Here we have 9 crystals that contain potassium. Their longitudinal speed of sound and bulk modulus were computed with PBE, using GPAW. Unlike the other columns, the mean atomic mass needs no calculation, since the formula fixes it.

```
crystal          structure  longitudinal speed of sound (km/s)  bulk modulus (GPa)  mean atomic mass (u)
CsKTe3              Cmc2_1                               2.106               10.72                 111.0
K2MgI4              I4/mmm                               2.444               12.81                  87.2
RbKTe         half-Heusler                               2.673               12.21                  84.1
RbKSn2O3              R-3m                               3.496               26.57                  58.6
K3SI                    R3                               2.853               10.06                  55.3
K2Se          antifluorite                               3.498               16.29                  52.4
KCdCl3    cubic perovskite                               4.021               31.23                  51.6
KCdF3     cubic perovskite                               4.607               55.49                  41.7
K5Ca2P3             I4/mmm                               4.604               22.06                  36.9
```

The longitudinal speed of sound runs from 2.106 km/s for CsKTe3 up to 4.607 km/s for KCdF3. The longitudinal speed of sound and the mean atomic mass tend to move in opposite directions: where the longitudinal speed of sound is higher, the mean atomic mass is mostly lower. The tendency does not hold for RbKSn2O3 and K3SI. The longitudinal speed of sound is 3.496 km/s for RbKSn2O3 and 2.853 km/s for K3SI, while the mean atomic mass is 58.6 u and 55.3 u respectively, so the mean atomic mass of RbKSn2O3 is higher.